Listed below are the transverse speed of sound, minimum optical phonon frequency, volume per atom and c-axis Drude plasma energy of 10 crystals of space group P3m1, as calculated using PBEsol and the unnamed code.

| crystal | transverse speed of sound (km/s) | min. optical phonon at Γ (cm⁻¹) | volume per atom (Å³) | c-axis Drude plasma energy (eV) |
|---|---|---|---|---|
| AlCuPt2 | 2.33 | 54.06 | 14.00 | 3.45 |
| AgIrRuMo | 2.60 | 66.85 | 14.76 | 4.38 |
| HfWMoC3 | 3.63 | 72.83 | 10.77 | 5.10 |
| TaSi2C3 | 3.92 | 83.66 | 11.55 | 2.98 |
| HfVWC3 | 4.04 | 101.42 | 10.34 | 4.27 |
| HfWC | 2.76 | 118.12 | 13.78 | 1.69 |
| Ta2WCN2 | 4.09 | 130.49 | 10.55 | 1.11 |
| ZrWC | 2.45 | 132.57 | 14.11 | 1.74 |
| TaV2CN2 | 4.77 | 161.88 | 9.38 | 1.28 |
| TiWC | 3.38 | 186.02 | 12.30 | 1.93 |

The c-axis Drude plasma energy ranges from 1.11 eV for Ta2WCN2 to 5.10 eV for HfWMoC3. For most of the crystals, a higher minimum optical phonon frequency goes together with a lower c-axis Drude plasma energy. Not all crystals follow this pattern. The minimum optical phonon frequency is higher for TiWC (186.02 cm⁻¹) than for Ta2WCN2 (130.49 cm⁻¹), whereas the c-axis Drude plasma energy of TiWC (1.93 eV) is higher than that of Ta2WCN2 (1.11 eV). Replacing one element by the next member of its group lowers the c-axis Drude plasma energy each time: TiWC 1.93 eV, ZrWC 1.74 eV, HfWC 1.69 eV.

Some of the crystals considered here exist only on paper, and calculations of this type cannot show whether all of them can be made.